A table of films with (100) faces: density of states near the Fermi level and work function

Here are 8 films with (100) faces, each with its density of states near the Fermi level and work function as calculated using LDA in VASP. The crystal structures had already been relaxed with PBEsol before these calculations were made.

| crystal | crystal structure | film | DOS within 0.2 eV of the Fermi level (states/eV per atom) | work function (eV) |
|---|---|---|---|---|
| Zr3Ga2(100) | P4/mbm | 14.5 Å | 1.22 | 3.9 |
| Y3Au2(100) | P4/mbm | 4.0 Å | 1.15 | 3.4 |
| Ti3AlSi2(100) | – | 10 Å, Al at the surface | 0.71 | 3.6 |
| BaNiAgP2(100) | I-4m2 | 4.1 Å | 0.70 | 4.6 |
| TiNiGe2(100) | Pmn2_1 | 3.9 Å | 0.65 | 4.7 |
| Pt2SiGe(100) | – | 7 Å, Ge at the surface | 0.41 | 5.1 |
| PdSi(100) | Pnma | 13.9 Å | 0.38 | 5.1 |
| TiWO4(100) | Pmma | 3.9 Å | 0.21 | 4.9 |

- As a loose trend, the work function is smaller in those crystals whose density of states near the Fermi level is higher.
- One pair that breaks the pattern is Pt2SiGe(100) and TiWO4(100). Although Pt2SiGe(100) has a higher density of states near the Fermi level (0.41 states/eV per atom, compared with 0.21 states/eV per atom for TiWO4(100)), its work function is larger (5.1 eV, compared with 4.9 eV).
- For density of states near the Fermi level, Zr3Ga2(100) sits at the upper end of the table with 1.22 states/eV per atom and TiWO4(100) at the lower end with 0.21 states/eV per atom.